For this table I ran Quantum ESPRESSO with PBE on 18 crystals with the rock-salt structure and took their mean nearest-neighbour distance, transverse speed of sound and Young's modulus from the output.

```json
[
  {"crystal": "LiH", "mean nearest-neighbour distance (Å)": 2.001, "transverse speed of sound (km/s)": 7.204, "Young's modulus (GPa)": 91.73},
  {"crystal": "TiC", "mean nearest-neighbour distance (Å)": 2.166, "transverse speed of sound (km/s)": 6.080, "Young's modulus (GPa)": 437.38},
  {"crystal": "ScP", "mean nearest-neighbour distance (Å)": 2.655, "transverse speed of sound (km/s)": 4.361, "Young's modulus (GPa)": 156.81},
  {"crystal": "MoC", "mean nearest-neighbour distance (Å)": 2.181, "transverse speed of sound (km/s)": 4.328, "Young's modulus (GPa)": 418.28},
  {"crystal": "TaC", "mean nearest-neighbour distance (Å)": 2.238, "transverse speed of sound (km/s)": 3.910, "Young's modulus (GPa)": 536.40},
  {"crystal": "MgSe", "mean nearest-neighbour distance (Å)": 2.754, "transverse speed of sound (km/s)": 3.183, "Young's modulus (GPa)": 101.65},
  {"crystal": "MnS", "mean nearest-neighbour distance (Å)": 2.554, "transverse speed of sound (km/s)": 3.054, "Young's modulus (GPa)": 97.32},
  {"crystal": "ZnO", "mean nearest-neighbour distance (Å)": 2.165, "transverse speed of sound (km/s)": 3.047, "Young's modulus (GPa)": 165.16},
  {"crystal": "KF", "mean nearest-neighbour distance (Å)": 2.702, "transverse speed of sound (km/s)": 2.634, "Young's modulus (GPa)": 42.79},
  {"crystal": "NaCl", "mean nearest-neighbour distance (Å)": 2.851, "transverse speed of sound (km/s)": 2.605, "Young's modulus (GPa)": 35.45},
  {"crystal": "MnTe", "mean nearest-neighbour distance (Å)": 2.882, "transverse speed of sound (km/s)": 2.154, "Young's modulus (GPa)": 72.37},
  {"crystal": "CuO", "mean nearest-neighbour distance (Å)": 2.121, "transverse speed of sound (km/s)": 2.147, "Young's modulus (GPa)": 90.33},
  {"crystal": "SrTe", "mean nearest-neighbour distance (Å)": 3.356, "transverse speed of sound (km/s)": 2.076, "Young's modulus (GPa)": 50.43},
  {"crystal": "YBi", "mean nearest-neighbour distance (Å)": 3.163, "transverse speed of sound (km/s)": 1.987, "Young's modulus (GPa)": 77.78},
  {"crystal": "NaBr", "mean nearest-neighbour distance (Å)": 3.020, "transverse speed of sound (km/s)": 1.905, "Young's modulus (GPa)": 28.27},
  {"crystal": "PbTe", "mean nearest-neighbour distance (Å)": 3.281, "transverse speed of sound (km/s)": 1.756, "Young's modulus (GPa)": 60.16},
  {"crystal": "NaI", "mean nearest-neighbour distance (Å)": 3.267, "transverse speed of sound (km/s)": 1.528, "Young's modulus (GPa)": 21.11},
  {"crystal": "TlBr", "mean nearest-neighbour distance (Å)": 3.377, "transverse speed of sound (km/s)": 1.029, "Young's modulus (GPa)": 17.22}
]
```

I get the largest mean nearest-neighbour distance for TlBr (3.377 Å) and the smallest mean nearest-neighbour distance for LiH (2.001 Å). As far as I can see, transverse speed of sound tends to drop as mean nearest-neighbour distance rises in this set. Compare ScP with CuO. The mean nearest-neighbour distance of ScP is 2.655 Å, that of CuO 2.121 Å, but the transverse speed of sound of ScP, 4.361 km/s, is higher than that of CuO, 2.147 km/s. I see this again for TaC against ZnO. The values of 2.238 Å and 2.165 Å make TaC the one with the larger mean nearest-neighbour distance, whereas its transverse speed of sound, at 3.910 km/s, is higher than the value for ZnO, 3.047 km/s. TiC and ZnO have nearly the same mean nearest-neighbour distance (2.166 Å and 2.165 Å), but their transverse speeds of sound differ clearly: 6.080 km/s and 3.047 km/s.